Below you will find 17 films with (10-10) faces. Their density of states near the Fermi level and maximum atomic spin moment were computed with PBE in GPAW.

```
crystal           crystal structure                     film  DOS within 0.2 eV of the Fermi level (states/eV per atom)  max. spin moment of an atom (μB)
NiPt(10-10)                    R-3m                    5.5 Å                                                       1.58                             0.956
CoRh(10-10)               NiAs type                    6.9 Å                                                       1.40                             1.937
CoPt(10-10)                    R-3m                    6.2 Å                                                       1.29                             2.013
NiCu(10-10)                    R-3m                    3.6 Å                                                       1.28                             0.659
Fe4Ni3Ru2(10-10)                  –  10 Å, Ru at the surface                                                       1.25                             2.616
FeNi(10-10)                    R-3m                    3.6 Å                                                       1.19                             2.864
TiAgGe(10-10)                 P-62m                    5.8 Å                                                       0.94                             0.261
FeSi(10-10)                       –   7 Å, Si at the surface                                                       0.90                             1.090
CoCu(10-10)                   P-3m1                    8.7 Å                                                       0.70                             1.795
TiCrS2(10-10)                 P-3m1                    8.8 Å                                                       0.60                             3.105
FeBC(10-10)                  P6_3mc                    7.1 Å                                                       0.55                             2.624
Mn3Bi2P(10-10)                    –   11 Å, P at the surface                                                       0.50                             3.520
MnBi(10-10)               NiAs type                    3.7 Å                                                       0.49                             3.515
CrTe(10-10)               NiAs type                   10.7 Å                                                       0.46                             3.468
Ti2CrN3(10-10)                P-3m1                    7.8 Å                                                       0.45                             2.073
MnZnTe2(10-10)                P-3m1                    3.6 Å                                                       0.38                             3.981
MnCdTe2(10-10)                P-3m1                    7.3 Å                                                       0.38                             4.035
```

If you compare pairs of crystals, the one with the larger maximum atomic spin moment mostly has the lower density of states near the Fermi level. An example that breaks the pattern: CoRh(10-10) (maximum atomic spin moment 1.937 μB, density of states near the Fermi level 1.40 states/eV per atom) and TiAgGe(10-10) (maximum atomic spin moment 0.261 μB, density of states near the Fermi level 0.94 states/eV per atom). Although the maximum atomic spin moment of CoRh(10-10) is larger, its density of states near the Fermi level is higher. Compare Fe4Ni3Ru2(10-10) and FeBC(10-10). Their maximum atomic spin moment is close (2.616 μB versus 2.624 μB), while their density of states near the Fermi level is not (1.25 states/eV per atom versus 0.55 states/eV per atom). Averaged over the 4 crystals that contain nickel, the density of states near the Fermi level is 1.32 states/eV per atom, compared with 0.70 states/eV per atom for the rest.